### Elastic constant C11, elastic constant C44 and Debye temperature for a set of crystals that contain boron

For 14 crystals that contain boron, we collect here the elastic constant C11, elastic constant C44 and Debye temperature as obtained from PBEsol calculations carried out in GPAW.

| crystal | structure | C11 (GPa) | C44 (GPa) | elastic Debye temperature (K) |
|---|---|---|---|---|
| VBS4 | I-4 | 33 | 9.06 | 254.71 |
| YB6 | Pm-3m | 472 | 34.03 | 719.48 |
| Ga2BSb3 | P3m1 | 112 | 34.09 | 289.29 |
| AlGaBAs3 | P3m1 | 145 | 42.76 | 397.45 |
| BAsO4 | I-4 | 114 | 49.38 | 493.08 |
| LaRh3B | Pm-3m | 318 | 54.67 | 356.61 |
| CuBTe2 | I-42d | 124 | 58.17 | 316.47 |
| TiVB2 | P4/mmm | 361 | 81.05 | 757.91 |
| Ti2AlB | P6_3/mmc | 210 | 84.10 | 601.73 |
| GaBAs2 | I-42d | 174 | 85.66 | 454.48 |
| AlB2AsP2 | I-4m2 | 254 | 98.47 | 676.71 |
| B2SbAs | P-4m2 | 270 | 121.37 | 552.87 |
| B4SbAs3 | P-43m | 247 | 132.62 | 606.21 |
| FeB2 | P6/mmm | 582 | 142.76 | 839.55 |

In most cases, a crystal with a higher Debye temperature than another also has a higher elastic constant C11. Among the departures from this tendency is Ti2AlB. Its Debye temperature of 601.73 K exceeds the 356.61 K of LaRh3B, whereas its elastic constant C11 (210 GPa) is lower than the 318 GPa found for LaRh3B.